Formation energy and band gap of crystals of space group P-4m2

We calculated the formation energy and band gap of 6 crystals of space group P-4m2 with r2SCAN in GPAW. The table gives the values.

\begin{tabular}{lrr}
\hline
crystal & formation energy (eV/atom) & band gap (eV) \\
\hline
GeSiC2 & 0.009 & 1.78 \\
GeC3 & 0.835 & 1.61 \\
Si14GeSn & 0.045 & 0.50 \\
Hf2TiVMo8 & 0.001 & 0.00 \\
Ti8N5 & -1.566 & 0.00 \\
V5CrSi2 & -0.457 & 0.00 \\
\hline
\end{tabular}

Across the table, the band gap was generally larger for crystals whose formation energy was higher. The tendency did not hold for GeC3 and GeSiC2. Although the formation energy of GeC3 was higher (0.835 eV/atom, compared with 0.009 eV/atom), its band gap came out smaller (1.61 eV, compared with 1.78 eV). A mean band gap of 1.30 eV was found for the 3 crystals that contain germanium, and one of 0.00 eV for all others.